PBE+D3(BJ) calculations with GPAW were performed for 6 crystals that contain gallium, and the resulting elastic constant C33 and mean nearest-neighbour distance are given in the table.

| crystal | structure | C33 (GPa) | mean nearest-neighbour distance (Å) |
|---|---|---|---|
| GaInTeSe | R3m | 35 | 2.6355 |
| GaIn3Te2Se2 | P3m1 | 33 | 2.6923 |
| Ga3InSe2S2 | P3m1 | 39 | 2.4613 |
| Ga2TeSe | P-6m2 | 38 | 2.5166 |
| Ga2TeSe | P6_3mc | 38 | 2.5166 |
| GaInTeSe | P-3m1 | 39 | 2.6335 |

In most cases, the elastic constant C33 is lower where the mean nearest-neighbour distance is larger. One counterexample is found in GaInTeSe (P-3m1), whose mean nearest-neighbour distance is larger than that of Ga2TeSe (P-6m2) (2.6335 Å against 2.5166 Å) while its elastic constant C33 is higher (39 GPa against 38 GPa). The largest mean nearest-neighbour distance is found for GaIn3Te2Se2 (2.6923 Å), the smallest for Ga3InSe2S2 (2.4613 Å).